Calculated distance to the site's neighbours and change in volume per atom of point defects in crystals that contain lead

The table lists 6 point defects in crystals that contain lead. For each, it gives the distance to the site's neighbours and change in volume per atom. The values were calculated with r2SCAN+D3(BJ) in VASP.

```
crystal,crystal structure,defect,mean distance to neighbours (Å),change in volume (%)
PbO,P4/nmm,25% Ag,2.12,-4.5
Ag5Pb2O6,P-31m,25% As,1.86,-3.4
Li4PbSe2I2,P4/mmm,25% Sb,2.76,1.4
Si3Sn2Pb3,P3m1,16.7% P,2.63,0.7
PbI2,P6_3mc,25% Bi,3.18,0.8
CdPbTe2,R3m,"Au-doped, cell of 28 atoms",2.69,-1.6
```

Of all the crystals, PbI2 with 25% Bi reached the largest distance to the site's neighbours: 3.18 Å. Ag5Pb2O6 with 25% As had the smallest distance to the site's neighbours: 1.86 Å. A larger change in volume per atom generally went with a larger distance to the site's neighbours. This was a tendency, not a strict rule. The tendency failed for Ag5Pb2O6 with 25% As and PbO with 25% Ag. Ag5Pb2O6 with 25% As had a larger change in volume per atom (-3.4 % against -4.5 %). But its distance to the site's neighbours of 1.86 Å was smaller than the 2.12 Å of PbO with 25% Ag.